## Computed values of band gap and effective hole mass, crystals that contain selenium

Here you find 9 crystals that contain selenium, each with its band gap and effective hole mass. These numbers come from PBEsol calculations run in VASP.

<table>
<tr><th>crystal</th><th>band gap (eV)</th><th>hole mass (mₑ)</th></tr>
<tr><td>Sr5Se4O (I4/mmm)</td><td>1.720</td><td>0.4</td></tr>
<tr><td>Th2SeN2 (I4/mmm)</td><td>1.720</td><td>0.4</td></tr>
<tr><td>Zn5CdSe2S4 (Cm)</td><td>1.330</td><td>0.3</td></tr>
<tr><td>Zr4SeO7 (Pmm2)</td><td>1.158</td><td>0.9</td></tr>
<tr><td>Al3GaSe6 (Cm)</td><td>1.052</td><td>0.9</td></tr>
<tr><td>MnSe (R-3m)</td><td>0.302</td><td>0.2</td></tr>
<tr><td>GaBSeO2 (Ima2)</td><td>0.854</td><td>2.5</td></tr>
<tr><td>Y2Se2S (P-6m2)</td><td>0.774</td><td>0.3</td></tr>
<tr><td>NbCu3Se2S2 (Cmm2)</td><td>1.421</td><td>0.6</td></tr>
</table>

There is no clear connection between the effective hole mass and the band gap of these crystals.